## Minimum optical phonon frequency, shear modulus, longitudinal speed of sound and Poisson's ratio of crystals that contain platinum

The table below lists the minimum optical phonon frequency, shear modulus, longitudinal speed of sound and Poisson's ratio of 14 crystals that contain platinum, all calculated with MACE-MPA-0 in MACE.

```
crystal,min. optical phonon at Γ (cm⁻¹),shear modulus (GPa),longitudinal speed of sound (km/s),Poisson's ratio
Co4PtGe (P-6m2),-40.28,50.04,4.967,0.39
LiAu2Pt (P2/m),30.36,33.65,3.256,0.37
Au2PtSnO4 (P-3m1),31.07,16.29,3.462,0.43
V5Ni4Pt4Ge3 (Pm),47.26,44.61,4.448,0.38
CoPt3Si8 (Pmmm),50.50,29.12,4.933,0.41
TiPtSi2 (Pmn2_1),64.61,24.43,4.555,0.42
CoPt3Si4 (I4mm),66.49,73.06,5.131,0.34
NiPd2PtSi4 (P4mm),70.54,61.63,5.336,0.34
CoPtRu6Si8 (Pm),75.40,106.23,6.407,0.27
LiInPt2 (P4/mmm),84.17,54.32,3.852,0.31
Al2CuPt (P2_1),84.69,52.94,4.954,0.35
Ni2PtRuSi4 (Pm),92.26,74.48,5.827,0.32
Al2CoPt (P2_1),97.25,84.27,5.471,0.29
NbNiPt (Imm2),118.60,81.49,5.017,0.33
```

NbNiPt tops the list for minimum optical phonon frequency with 118.60 cm⁻¹, while Co4PtGe comes last with -40.28 cm⁻¹. Where the shear modulus is higher, the minimum optical phonon frequency is mostly higher too.

Co4PtGe and TiPtSi2 go against this tendency. Co4PtGe has the higher shear modulus (50.04 GPa against 24.43 GPa), yet its minimum optical phonon frequency is lower than that of TiPtSi2: -40.28 cm⁻¹ compared with 64.61 cm⁻¹. The comparison of CoPt3Si4 with Al2CuPt runs against the trend as well. Although CoPt3Si4 has the higher shear modulus (73.06 GPa versus 52.94 GPa), the minimum optical phonon frequency of CoPt3Si4, at 66.49 cm⁻¹, is lower than the 84.69 cm⁻¹ found for Al2CuPt.

Any negative entry among these phonon frequencies should be read as an imaginary frequency. Its presence tells us that the crystal, arranged this way, is not stable.